The table below gives the minimum direct gaps of 9 crystals of space group P2/m, calculated with G0W0@PBE in VASP 6.6.1. Prior to these calculations, all structures had been relaxed using PBE. Of the quantities tabulated, only the mean atomic mass is obtained from the formula rather than calculated.

| crystal | mean atomic mass (u) | minimum direct gap (eV) |
|---|---|---|
| Cs5RbBr6 | 102.5 | 6.545 |
| RuOsAs4 | 98.5 | 1.200 |
| NaLiIr2O4 | 59.8 | 2.690 |
| Hf3SiO8 | 57.6 | 4.638 |
| Ga5InN6 | 45.6 | 1.948 |
| ScInCu2O4 | 43.9 | 2.406 |
| AlGaCu2O4 | 36.0 | 2.456 |
| ScAl2InN4 | 33.7 | 3.001 |
| Si3SnO8 | 27.6 | 4.952 |

The largest minimum direct gap in the table belongs to Cs5RbBr6 (6.545 eV). The smallest minimum direct gap belongs to RuOsAs4 (1.200 eV). In this table the mean atomic mass and the minimum direct gap vary without any obvious connection to one another.